Computed mean nearest-neighbour distance and minimum direct gap of selected crystals of space group P2/m

For each of 12 crystals of space group P2/m, the table lists the mean nearest-neighbour distance and minimum direct gap. These are computed values, obtained with PBEsol as implemented in VASP.

```
crystal    mean nearest-neighbour distance (Å)  minimum direct gap (eV)
CaBrCl                                  2.7686                    4.718
MgAlSe2I                                2.5929                    1.357
Y4S3O3                                  2.3927                    0.681
LiMgHBr2                                2.3264                    4.006
MgZn4CdO6                               2.1368                    0.984
Li4YNbN4                                2.0401                    1.005
ZrHf2TiO8                               2.0277                    2.385
GeSn3O8                                 1.9921                    0.872
Zr2HfSiO8                               1.9526                    2.518
WTeO6                                   1.9024                    1.001
TiSi3O8                                 1.7999                    1.160
YInB2N4                                 1.5827                    2.267
```

Sorting the crystals by minimum direct gap does not bring the mean nearest-neighbour distance into any recognisable order. Of the crystals in the table, CaBrCl has the largest mean nearest-neighbour distance (2.7686 Å) and YInB2N4 the smallest (1.5827 Å).